The table lists the maximum zone-centre phonon frequency without LO shift, density, mean nearest-neighbour distance and formation energy of 11 crystals that contain germanium, calculated with PBE in GPAW.

<table>
<tr><th>crystal</th><th>structure</th><th>max. phonon at Γ, no LO shift (cm⁻¹)</th><th>density (g/cm³)</th><th>mean nearest-neighbour distance (Å)</th><th>formation energy (eV/atom)</th></tr>
<tr><td>SiGe2C3</td><td>Cm</td><td>917.30</td><td>4.9</td><td>1.79</td><td>0.44</td></tr>
<tr><td>Ge5Sn</td><td>P-62m</td><td>272.10</td><td>5.2</td><td>2.53</td><td>0.04</td></tr>
<tr><td>Ge7Sn</td><td>Amm2</td><td>268.24</td><td>5.1</td><td>2.52</td><td>0.03</td></tr>
<tr><td>SiGe3</td><td>P-3m1</td><td>383.12</td><td>4.4</td><td>2.45</td><td>0.03</td></tr>
<tr><td>SiGe3</td><td>Cmcm</td><td>382.09</td><td>4.4</td><td>2.43</td><td>0.02</td></tr>
<tr><td>SiGe3</td><td>R3m</td><td>383.43</td><td>4.4</td><td>2.45</td><td>0.02</td></tr>
<tr><td>Mg2AuGe</td><td>F-43m</td><td>238.66</td><td>6.9</td><td>2.92</td><td>-0.12</td></tr>
<tr><td>Li3Ge2</td><td>P4/mbm</td><td>407.25</td><td>3.2</td><td>2.63</td><td>-0.26</td></tr>
<tr><td>MoSiGe</td><td>Cmcm</td><td>358.58</td><td>7.5</td><td>2.64</td><td>-0.30</td></tr>
<tr><td>Rh2SiGe</td><td>Pmn2_1</td><td>358.91</td><td>8.6</td><td>2.46</td><td>-0.65</td></tr>
<tr><td>Hf3Ge2</td><td>P4/mbm</td><td>238.58</td><td>11.9</td><td>2.72</td><td>-0.69</td></tr>
</table>

With 917.30 cm⁻¹, the maximum zone-centre phonon frequency without LO shift of SiGe2C3 is the highest in the table. The maximum zone-centre phonon frequency without LO shift of Hf3Ge2, 238.58 cm⁻¹, is the lowest. There is a general trend in the table. When the maximum zone-centre phonon frequency without LO shift is higher, the density is in most cases lower. An exception can be seen in Rh2SiGe and Ge7Sn. With a maximum zone-centre phonon frequency without LO shift of 358.91 cm⁻¹ against 268.24 cm⁻¹, Rh2SiGe has the higher maximum zone-centre phonon frequency without LO shift, and still its density is higher: 8.6 g/cm³ against 5.1 g/cm³ for Ge7Sn. Mg2AuGe and Hf3Ge2 have nearly the same maximum zone-centre phonon frequency without LO shift (238.66 cm⁻¹ and 238.58 cm⁻¹), but clearly different values of density: 6.9 g/cm³ and 11.9 g/cm³. A mean maximum zone-centre phonon frequency without LO shift of 463.90 cm⁻¹ is found for the 6 crystals that contain silicon, against 284.97 cm⁻¹ for the remaining ones.

PBE usually gives volumes slightly larger than measured, and so densities slightly too low.